**Elastic constant C13, shear modulus, transverse speed of sound and mean nearest-neighbour distance of crystals that contain antimony**

For 6 crystals that contain antimony, the table gives elastic constant C13, shear modulus, transverse speed of sound and mean nearest-neighbour distance as calculated with PBEsol in VASP.

| crystal | C13 (GPa) | shear modulus (GPa) | transverse speed of sound (km/s) | mean nearest-neighbour distance (Å) |
|---|---|---|---|---|
| AlGa2SbP2 (I-4m2) | 52.66 | 41 | 3.10 | 2.427 |
| K3Cu3Sb2 (R-3m) | 14.20 | 11 | 1.64 | 2.901 |
| Al3Ga3Sb5As (P3m1) | 26.08 | 30 | 2.49 | 2.603 |
| AlIn3Sb2P2 (R3m) | 32.00 | 24 | 2.22 | 2.610 |
| LiSbS2 (P-3m1) | 20.13 | 25 | 2.52 | 2.701 |
| Al3InSb4 (R3m) | 28.09 | 26 | 2.39 | 2.684 |

The mean nearest-neighbour distance is largest for K3Cu3Sb2 and smallest for AlGa2SbP2, at 2.901 Å and 2.427 Å. Crystals with a higher shear modulus mostly have a smaller mean nearest-neighbour distance. LiSbS2 and AlIn3Sb2P2 run against this: LiSbS2 has the higher shear modulus (25 GPa against 24 GPa), yet its mean nearest-neighbour distance is larger (2.701 Å against 2.610 Å).